We calculated the volume per atom and density of 10 crystals of space group P4/mmm that contain nitrogen. The method was PBEsol, and the program was GPAW. The results are in the table. We did not calculate the mean atomic mass. We read it off the chemical formula.

```
crystal    volume per atom (Å³)  density (g/cm³)  mean atomic mass (u)
Ru8N5                      10.7             10.5                    68
Sr6SeCN2                   24.8              4.3                    64
Y3InP3N                    20.1              5.0                    61
Y3InPN3                    16.1              5.9                    57
Zr2CN                      12.2              7.1                    52
HfV3N4                      9.5              8.5                    48
MnFe3N                     10.4              7.5                    47
VMoN2                       9.3              7.8                    44
InAlN2                     10.7              6.6                    42
CsMg4AsN2                  19.9              3.5                    42
```

Density and volume per atom tended to move in opposite directions. A higher density usually came with a smaller volume per atom. An exception appeared with Ru8N5. Its density of 10.5 g/cm³ exceeded the 7.8 g/cm³ of VMoN2. Its volume per atom of 10.7 Å³ was nonetheless larger than that of VMoN2, which was 9.3 Å³. The mean atomic mass of Ru8N5 was 68 u. For VMoN2 it was 44 u. That difference explained the result. Ru8N5 had the larger volume per atom but was still the denser of the two, because density is mass per atom over volume per atom. The volume per atom was largest for Sr6SeCN2 (24.8 Å³) and smallest for VMoN2 (9.3 Å³).